Films that contain palladium and their computed work function and density of states near the Fermi level

I calculated the work function and density of states near the Fermi level of 8 films that contain palladium with AM05, using SIESTA, and put the results in the table below. The crystal structures come from a prior PBE relaxation.

| crystal | crystal structure | film | work function (eV) | DOS within 0.2 eV of the Fermi level (states/eV per atom) |
|---|---|---|---|---|
| FePd(110) | P4/mmm | 7.7 Å | 4.339 | 1.03 |
| NiPdSiGe(100) | Pmn2_1 | 3.4 Å | 4.555 | 0.49 |
| Al2Pd(111) | antifluorite | 17.2 Å | 3.904 | 0.38 |
| FeCoPd(100) | I4mm | 4.2 Å | 4.005 | 1.00 |
| NiPdSi2(010) | Pmc2_1 | 17.8 Å | 4.212 | 0.42 |
| Fe2Ni2Pd(001) | – | 13 Å, Pd at the surface | 4.341 | 0.95 |
| CoPd3(111) | Cu3Au type | 6.7 Å | 4.960 | 1.57 |
| Ni3Pd(111) | Cu3Au type | 6.3 Å | 4.856 | 2.08 |

CoPd3(111) has the largest work function in the table at 4.960 eV, and Al2Pd(111) has the smallest work function at 3.904 eV. The density of states near the Fermi level and the work function follow each other fairly well: a higher density of states near the Fermi level mostly means a larger work function, with some exceptions. One case that doesn't fit is FePd(110) compared with NiPdSiGe(100). The density of states near the Fermi level of FePd(110) is 1.03 states/eV per atom and that of NiPdSiGe(100) is 0.49 states/eV per atom, but the work function of FePd(110) (4.339 eV) is smaller than the 4.555 eV of NiPdSiGe(100).